What follows are the calculated band gap and effective electron mass of 6 crystals of space group Pmc2_1 that contain phosphorus. The method was LDA, and the program was Quantum ESPRESSO.

```
crystal	band gap (eV)	electron mass (mₑ)
AlInP2	1.36	0.3
GaAlP2	1.26	0.3
KGe3P3	0.93	0.4
NaGe3P3	0.90	0.4
CsGe3P3	0.64	0.4
LiGe3P3	0.62	0.4
```

- The band gap is largest for AlInP2 (1.36 eV) and smallest for LiGe3P3 (0.62 eV).
- As a rule, the effective electron mass is smaller where the band gap is larger.
- The series LiGe3P3 0.62 eV, NaGe3P3 0.90 eV, KGe3P3 0.93 eV swaps one element for the next one down its group. Each swap raises the band gap.

LDA tends to underestimate band gaps compared with measurements.